Silicon-doped crystals: distance to the site's neighbours, substitution energy and change in volume per atom

This table covers distance to the site's neighbours, substitution energy and change in volume per atom for 10 silicon-doped crystals. The numbers come from calculations. They were run in UPET 0.3.1 with PET-OMat-S.

<table>
<tr><th>crystal</th><th>crystal structure</th><th>defect</th><th>mean distance to neighbours (Å)</th><th>substitution energy (eV)</th><th>change in volume (%)</th></tr>
<tr><td>GaInN2</td><td>P-4m2</td><td>Si-doped, −2% biaxial strain in the (001) plane, cell of 32 atoms</td><td>1.8002</td><td>-1.3</td><td>-0.7</td></tr>
<tr><td>BN</td><td>Cmc2_1</td><td>Si-doped, +1% biaxial strain in the (11-20) plane, cell of 32 atoms</td><td>1.8475</td><td>10.5</td><td>2.5</td></tr>
<tr><td>Ga2CdO4</td><td>spinel</td><td>Si-doped, cell of 28 atoms</td><td>1.8492</td><td>-0.9</td><td>-0.7</td></tr>
<tr><td>Al4GaP5</td><td>I-4</td><td>Si-doped, cell of 30 atoms</td><td>2.4149</td><td>2.4</td><td>1.2</td></tr>
<tr><td>Al5Sb2As2P</td><td>Cm</td><td>Si-doped, cell of 30 atoms</td><td>2.4465</td><td>1.5</td><td>0.1</td></tr>
<tr><td>Al2SbAs</td><td>C222</td><td>Si-doped, cell of 24 atoms</td><td>2.5507</td><td>1.2</td><td>-0.5</td></tr>
<tr><td>Cu</td><td>fcc</td><td>Si-doped, cell of 27 atoms</td><td>2.5509</td><td>-0.3</td><td>0.3</td></tr>
<tr><td>GaSb</td><td>zinc blende</td><td>Si-doped, cell of 32 atoms</td><td>2.6527</td><td>1.0</td><td>0.1</td></tr>
<tr><td>AlGa5Sb6</td><td>Cm</td><td>Si-doped, cell of 24 atoms</td><td>2.6699</td><td>1.0</td><td>0.1</td></tr>
<tr><td>TiTaAl6</td><td>P4/mmm</td><td>Si-doped, cell of 32 atoms</td><td>2.8143</td><td>0.2</td><td>-0.7</td></tr>
</table>

- The top value of the distance to the site's neighbours belongs to Si-doped TiTaAl6: 2.8143 Å. The bottom value belongs to Si-doped GaInN2: 1.8002 Å.
- Sort the crystals by change in volume per atom. The distance to the site's neighbours then shows no clear order.
- 5 of the crystals contain aluminium. Their mean distance to the site's neighbours is 2.5793 Å. For the others it is 2.1401 Å.

The defect energies are for neutral defects. The reference for exchanged atoms is the pure elements.